**Calculated electron affinity, ionisation energy and band gap for films that contain silicon**

The table below lists the electron affinity, ionisation energy and band gap of 16 films that contain silicon, which I calculated with PBE+D3(BJ) in VASP. Before these runs, the structures had already been relaxed with PBEsol.

\begin{tabular}{lrrrrr}
\hline
crystal & crystal structure & film & electron affinity (eV) & ionisation energy (eV) & band gap (eV) \\
\hline
Si2GeN4(010) & P2\_1/m & 5.9 Å & 4.5 & 6.17 & 1.695 \\
Si15Sb2N18(0001) & – & 7 Å, Sb at the surface & 3.7 & 5.20 & 1.471 \\
Si15P2N18(0001) & – & 7 Å, P at the surface & 4.3 & 5.78 & 1.480 \\
SnSiO4(010) & Cmmm & 12.9 Å & 5.7 & 7.25 & 1.543 \\
SiGeO4(001) & C2 & 12.7 Å & 5.3 & 8.17 & 2.872 \\
LaSi(010) & Pnma & 4.0 Å & 2.3 & 2.60 & 0.276 \\
SiGeN2O(100) & P2\_1 & 4.8 Å & 4.2 & 6.89 & 2.673 \\
Si3SnC4(11-20) & P3m1 & 8.0 Å & 4.5 & 5.02 & 0.552 \\
SiGeSn(001) & C2/m & 16.0 Å, H-capped & 4.0 & 4.56 & 0.586 \\
SiO2(100) & Pna2\_1 & 12.7 Å & 4.5 & 6.90 & 2.398 \\
Si15As2N18(0001) & – & 7 Å, As at the surface & 4.2 & 5.31 & 1.148 \\
Si3N4(0001) & P6\_3/m & 4.4 Å & 4.6 & 5.84 & 1.227 \\
SiGeAs2O(010) & Cc & 12.7 Å & 4.3 & 5.16 & 0.870 \\
SiC(10-10) & P6\_3mc & 10.7 Å, H-capped & 2.4 & 5.00 & 2.569 \\
SiGe2Sn(100) & Pmn2\_1 & 10.3 Å, H-capped & 3.6 & 4.48 & 0.923 \\
SiSn3(11-20) & P3m1 & 8.8 Å, H-capped & 3.5 & 4.67 & 1.170 \\
\hline
\end{tabular}

There was a general tendency for a higher ionisation energy to go with a larger electron affinity. One exception was SiGeN2O(100): its ionisation energy was higher than that of Si3SnC4(11-20) (6.89 eV against 5.02 eV), yet its electron affinity was smaller (4.2 eV against 4.5 eV). Of all the crystals in the table, SiGeO4(001) came out with the highest ionisation energy, 8.17 eV, while LaSi(010) came out with the lowest ionisation energy, 2.60 eV. With almost equal ionisation energy, 5.02 eV for Si3SnC4(11-20) and 5.00 eV for SiC(10-10), the two still differed clearly in electron affinity, 4.5 eV against 2.4 eV.